Using the unnamed code, PBEsol calculations were carried out for 15 films that contain aluminium. The table holds their calculated surface energy and mean nearest-neighbour distance.

| crystal | crystal structure | film | surface energy (J/m²) | mean nearest-neighbour distance (Å) |
|---|---|---|---|---|
| YAl2N3(100) | P2_1/m | 16.7 Å | 3.05 | 2.0022 |
| Ta2AlC(11-20) | P6_3/mmc | 4.6 Å | 3.00 | 2.2654 |
| AlCo(110) | CsCl type | 10.0 Å | 2.43 | 2.4145 |
| Al5Co4Pt(110) | P4/mmm | 4.0 Å | 2.34 | 2.4310 |
| Al4Ni3(001) | C2/m | 18.6 Å | 2.32 | 2.4235 |
| Zr2AlC(11-20) | P6_3/mmc | 8.2 Å | 2.16 | 2.3131 |
| Al5Fe3(110) | P4/mmm | 10.4 Å | 2.07 | 2.4410 |
| TaAlCu2(110) | P4/mmm | 4.0 Å | 1.90 | 2.5220 |
| Al5Ni2Cu3(010) | Cm | 4.0 Å | 1.69 | 2.4129 |
| Al4CoIr2(0001) | R-3m | 19.9 Å | 1.64 | 2.4907 |
| YAl2Si2(11-20) | P-3m1 | 8.4 Å | 1.25 | 2.5627 |
| Li2VAlO4(100) | Pmmn | 6.1 Å | 0.73 | 1.8417 |
| AlSb(100) | Cmcm | 8.2 Å | 0.63 | 2.7453 |
| Al4GaSb5(100) | Imm2 | 4.3 Å | 0.53 | 2.6103 |
| AlGaInSb3(100) | Imm2 | 11.1 Å | 0.52 | 2.6793 |

AlSb(100) had the largest mean nearest-neighbour distance, at 2.7453 Å, and Li2VAlO4(100) the smallest, at 1.8417 Å. In general, the mean nearest-neighbour distance was smaller where the surface energy was higher. Al5Co4Pt(110) (surface energy 2.34 J/m², mean nearest-neighbour distance 2.4310 Å) and Li2VAlO4(100) (surface energy 0.73 J/m², mean nearest-neighbour distance 1.8417 Å) did not fit: the crystal with the higher surface energy had the larger mean nearest-neighbour distance.